For 12 sheets that contain molybdenum, electron affinity, ionisation energy and band gap were calculated with HSE06@PBE in GPAW 26.7.0 and are tabulated below. Geometries come from an earlier relaxation with r2SCAN+D3(BJ).

```
crystal            form  electron affinity (eV)  ionisation energy (eV)  band gap (eV)
WMo3S8         2 layers                    3.83                     5.6          1.742
W2MoS6     single layer                    3.75                     6.0          2.215
MoSeS          4 layers                    3.77                     5.3          1.487
Mo2TeS3    single layer                    3.57                     5.6          1.998
WMo2Se6    single layer                    3.40                     5.4          1.968
Mo2TeSe2S      2 layers                    3.62                     5.4          1.802
Mo2Se3S        2 layers                    3.49                     5.1          1.589
MoSe2          2 layers                    3.56                     5.3          1.713
WMoTe4     single layer                    3.35                     4.9          1.546
WMoSe4     single layer                    3.37                     5.3          1.964
MoS2           4 layers                    3.92                     5.5          1.541
WMoTe2S2       3 layers                    3.57                     5.1          1.476
```

The band gap is largest for W2MoS6, at 2.215 eV, and smallest for WMoTe2S2, at 1.476 eV. A larger band gap tends to go with a higher ionisation energy. An exception is WMoSe4: its band gap is larger than that of MoS2 (1.964 eV against 1.541 eV), yet its ionisation energy is lower (5.3 eV against 5.5 eV). WMo2Se6 likewise departs from the trend relative to WMo3S8, combining a larger band gap (1.968 eV vs. 1.742 eV) with a lower ionisation energy (5.4 eV vs. 5.6 eV).